This table holds calculated effective electron mass and mean nearest-neighbour distance for 15 crystals that contain fluorine. The method is r2SCAN+D3(BJ), and the program is GPAW 26.7.0.

```
crystal   structure  electron mass (mₑ)  mean nearest-neighbour distance (Å)
CsNaF2       P4/mmm               0.534                                2.785
BaF2       fluorite               0.502                                2.677
BaCuSeF      P4/nmm               0.417                                2.573
BaCuSF       P4/nmm               0.479                                2.513
SrF2       fluorite               0.525                                2.495
RbKCd2F6      Fm-3m               0.456                                2.375
SrPbF4       P4/nmm               0.629                                2.315
AuBiF4         Cmmm               0.663                                2.285
Cs2GeF6       Fm-3m               0.617                                2.116
Cs2SiF6       Fm-3m               0.513                                2.031
BrF3         Cmc2_1               1.438                                1.857
SbF5       P6_3/mmc               0.773                                1.847
AlF3      ReO3 type               0.566                                1.805
AsF5       P6_3/mmc               0.861                                1.703
PF5        P6_3/mmc               0.689                                1.565
```

The effective electron mass ranges from 0.417 mₑ for BaCuSeF up to 1.438 mₑ for BrF3. Crystals with a larger mean nearest-neighbour distance mostly have a smaller effective electron mass.

RbKCd2F6 and CsNaF2 are one counterexample. The mean nearest-neighbour distance of CsNaF2 (2.785 Å) is larger than that of RbKCd2F6 (2.375 Å), but the effective electron mass of CsNaF2 (0.534 mₑ) is larger than that of RbKCd2F6 (0.456 mₑ). Same mean nearest-neighbour distance within a small margin, 1.857 Å for BrF3 and 1.847 Å for SbF5, but a clear gap in effective electron mass: 1.438 mₑ and 0.773 mₑ.